Crystals that contain antimony compared by Fermi velocity and density of states near the Fermi level

We calculate the Fermi velocity and density of states near the Fermi level of 7 crystals that contain antimony with PBE in FLEUR and collect the values in the table below. The structures come from a prior relaxation with r2SCAN. The mean atomic mass is not a result of the calculations but follows from the formula.

```
crystal  structure  mean atomic mass (u)  mean Fermi velocity (×10⁵ m/s)  DOS within 0.2 eV of the Fermi level (states/eV per atom)
VGe2Sb         R3m                 79.49                           2.337                                                       0.80
GaAlSb2         Cm                 85.06                           9.143                                                       0.39
NbGe2Sb        R3m                 89.98                           3.304                                                       0.61
AgSbSe2     P4/mmm                 96.89                           4.191                                                       0.29
GaInSb2     P4/mmm                107.02                           9.360                                                       0.49
GaInSb2       C222                107.02                          10.576                                                       0.39
TaGe2Sb        R3m                111.99                           3.602                                                       0.57
```

In most pairs of crystals, the one with the higher Fermi velocity has the lower density of states near the Fermi level. GaInSb2 (P4/mmm) breaks the pattern relative to AgSbSe2. Its Fermi velocity is higher (9.360 ×10⁵ m/s against 4.191 ×10⁵ m/s), and still its density of states near the Fermi level is higher (0.49 states/eV per atom against 0.29 states/eV per atom).